Computed defect formation energy and outward shift of the neighbours of selected point defects in crystals that contain oxygen

This table gives the defect formation energy and outward shift of the neighbours of 13 point defects in crystals that contain oxygen, as obtained from SevenNet-0+D3(BJ) calculations carried out in SevenNet.

```
crystal    crystal structure                                      defect  defect formation energy (eV)  mean outward shift of neighbours (Å)
SiGeO4                P2_1/c         Si-on-Ge antisite, cell of 36 atoms                         -2.96                                -0.075
ZnCdSn2O6                 R3         Sn-on-Zn antisite, cell of 40 atoms                          0.58                                -0.017
NaLiNb2O6                 R3         Nb-on-Li antisite, cell of 40 atoms                          2.33                                -0.068
MgZnO2                  P3m1         Zn-on-Mg antisite, cell of 36 atoms                          2.53                                 0.020
MgAl2SiO6              P-3m1         Mg-on-Al antisite, cell of 40 atoms                          3.06                                 0.110
ZrHfO4                I4_1/a                 O vacancy, cell of 23 atoms                          6.46                                -0.022
CaCl2O4                    –         Ca vacancy, sheet, cell of 27 atoms                          7.16                                 0.335
SiO2                  P3_221                Si vacancy, cell of 26 atoms                          7.40                                -0.043
MgSiO3                  C2/m                Mg vacancy, cell of 29 atoms                          7.80                                 0.005
Ba2HfTiO6              Fm-3m                Ba vacancy, cell of 29 atoms                          8.92                                 0.044
Li2TaSbO6                 R3                Sb vacancy, cell of 39 atoms                         12.65                                 0.173
Zr2SiGeO8                I-4  Zr vacancy (site 2 of 2), cell of 23 atoms                         16.40                                 0.199
KTaO3       cubic perovskite                Ta vacancy, cell of 34 atoms                         17.31                                 0.134
```

Looking down the table, one sees that the defect formation energy mostly follows the outward shift of the neighbours: crystals with a larger outward shift of the neighbours usually have a higher defect formation energy. A comparison of the Zn-on-Mg antisite in MgZnO2 with the Si vacancy in SiO2 runs against this tendency: the Zn-on-Mg antisite in MgZnO2 has a larger outward shift of the neighbours (0.020 Å against -0.043 Å), and yet its defect formation energy, 2.53 eV, is lower than the 7.40 eV of the Si vacancy in SiO2. Of all entries, the Ca vacancy in CaCl2O4 shows the largest outward shift of the neighbours, at 0.335 Å, while the Si-on-Ge antisite in SiGeO4 shows the smallest outward shift of the neighbours, at -0.075 Å. All defects are treated as neutral. Their energies are given for atoms exchanged with the pure elements.